Computed maximum atomic spin moment and maximum gap near the Fermi level for a set of point defects in crystals that contain oxygen

Here you find 12 point defects in crystals that contain oxygen with their maximum atomic spin moment and maximum gap near the Fermi level, each calculated with AM05 in SIESTA. The structures come from an earlier relaxation with PBE, not with the method used here.

```
crystal    crystal structure                                      defect  max. spin moment of an atom (μB)  max. gap near the Fermi level (eV)
GeSnO4                  Cmmm                Sn vacancy, cell of 23 atoms                               0.8                                0.57
Zn3BeO4                   Cm                                    16.7% Cu                               0.5                                0.77
AlInCdO4                 R3m                Cd vacancy, cell of 27 atoms                               0.4                                1.09
LuVO4                 I4_1/a                 O vacancy, cell of 23 atoms                               1.4                                1.82
AlGaIn2O6                 R3                Ga vacancy, cell of 39 atoms                               0.4                                1.84
Na5ReO6                 C2/m  Na vacancy (site 1 of 3), cell of 35 atoms                               0.1                                2.16
Na2TaNbO6                 R3           Ta interstitial, cell of 41 atoms                               0.6                                2.46
YAlO3                   Imma                  Ti-doped, cell of 40 atoms                               0.9                                3.00
ZnSiO3                  C2/m                Zn vacancy, cell of 29 atoms                               0.3                                3.07
HfO2                  Pca2_1                Hf vacancy, cell of 23 atoms                               0.8                                3.91
MgSiO3                   R32                Mg vacancy, cell of 39 atoms                               0.4                                4.41
ZrHfSi2O8              I-4m2            H interstitial, cell of 37 atoms                               0.4                                4.59
```

The maximum gap near the Fermi level ranges from 0.57 eV for the Sn vacancy in GeSnO4 up to 4.59 eV for the H interstitial in ZrHfSi2O8. If you sort by maximum atomic spin moment, the maximum gaps near the Fermi level come out with no clear pattern. The mean maximum gap near the Fermi level is 4.02 eV for the 3 crystals that contain silicon and 1.96 eV for the rest.